# Calculated maximum gap near the Fermi level and distance to the site's neighbours for antimony-doped crystals

Here are 13 antimony-doped crystals. The columns show maximum gap near the Fermi level and distance to the site's neighbours. These are calculated values. The method is PBE, and the program is the unnamed code.

| crystal | crystal structure | defect | max. gap near the Fermi level (eV) | mean distance to neighbours (Å) |
|---|---|---|---|---|
| Mg2HfSiO6 | R3 | Sb-doped, cell of 40 atoms | 2.180 | 2.153 |
| Ti3Si3N8 | P-6 | Sb-doped, cell of 42 atoms | 1.488 | 2.074 |
| BaZrO3 | I4/mcm | Sb-doped, cell of 30 atoms | 1.845 | 2.160 |
| Si3SnO8 | P2/m | Sb-doped, cell of 48 atoms | 1.879 | 2.080 |
| Ge4Te3S | Cm | Sb-doped, cell of 32 atoms | 0.315 | 2.792 |
| SiGe | P1 | Sb-doped, cell of 48 atoms | 0.457 | 2.609 |
| Ag2S | Cmcm | Sb-doped, cell of 24 atoms | 0.411 | 2.720 |
| ZnSnO3 | R3c | Sb-doped, cell of 40 atoms | 0.863 | 2.064 |
| WMoSe4 | – | Sb-doped, sheet, cell of 36 atoms | 0.524 | 2.736 |
| SiO2 | P4_2/mnm | Sb-doped, cell of 24 atoms | 2.066 | 2.052 |
| Si5Ge3 | P-43m | Sb-doped, cell of 64 atoms | 0.576 | 2.593 |
| Zn2Cd2TeSe3 | Pmm2 | Sb-doped, cell of 32 atoms | 0.369 | 2.673 |
| Ti4Bi2O11 | C2/m | Sb-doped, cell of 34 atoms | 2.199 | 2.366 |

The distance to the site's neighbours and the maximum gap near the Fermi level tend to move in opposite directions. A larger distance to the site's neighbours usually comes with a smaller maximum gap near the Fermi level. An exception is Sb-doped Ti4Bi2O11 compared with Sb-doped ZnSnO3. Its distance to the site's neighbours is larger: 2.366 Å versus 2.064 Å. Its maximum gap near the Fermi level is larger: 2.199 eV versus 0.863 eV. Averages help here. The 6 crystals that contain oxygen reach a mean distance to the site's neighbours of 2.146 Å. The rest give a mean of 2.600 Å. The top value of the distance to the site's neighbours belongs to Sb-doped Ge4Te3S: 2.792 Å. The bottom value belongs to Sb-doped SiO2: 2.052 Å. Sb-doped ZnSnO3 and Sb-doped SiO2 are close in distance to the site's neighbours, with 2.064 Å and 2.052 Å. They differ clearly in maximum gap near the Fermi level. The values are 0.863 eV and 2.066 eV.